We start from a table of 13 germanium-doped crystals. The columns give the maximum gap near the Fermi level and change in volume per atom, which were obtained from PBEsol calculations run in GPAW.

| crystal | crystal structure | defect | max. gap near the Fermi level (eV) | change in volume (%) |
|---|---|---|---|---|
| Na2Mg2SbAs | Pmma | Ge-doped, cell of 24 atoms | 0.8 | -1.8 |
| In2O3 | R-3c | Ge-doped, cell of 30 atoms | 0.8 | -1.2 |
| Na3AsS4 | I-43m | Ge-doped, cell of 32 atoms | 1.4 | -0.7 |
| CdAs2O6 | P-31m | Ge-doped, cell of 27 atoms | 2.1 | -0.2 |
| AlBN2 | P-4m2 | Ge-doped, −1% biaxial strain in the (001) plane, cell of 32 atoms | 3.0 | 0.1 |
| Al5As3P2 | I-4m2 | Ge-doped, cell of 30 atoms | 1.3 | 0.2 |
| Al4GaAs5 | R3m | Ge-doped, cell of 30 atoms | 0.9 | 0.4 |
| Ga2CdSe4 | I-4 | Ge-doped, cell of 35 atoms | 1.0 | 0.4 |
| GaAlAs2 | Cm | Ge-doped, −0.8% biaxial strain in the (100) plane, cell of 32 atoms | 0.7 | 0.5 |
| SiS2 | P2_1/c | Ge-doped, cell of 36 atoms | 2.3 | 0.6 |
| Li3BS3 | Pnma | Ge-doped, cell of 28 atoms | 1.5 | 1.0 |
| LiGa2CuSe4 | I-4 | Ge-doped, cell of 32 atoms | 0.4 | 1.0 |
| ZrHfSi2O8 | I-4m2 | Ge-doped, cell of 36 atoms | 4.7 | 1.3 |

Comparing maximum gap near the Fermi level with change in volume per atom, we find no clear relation between the two in this table. The largest change in volume per atom in the table belongs to Ge-doped ZrHfSi2O8 (1.3 %). The smallest belongs to Ge-doped Na2Mg2SbAs (-1.8 %).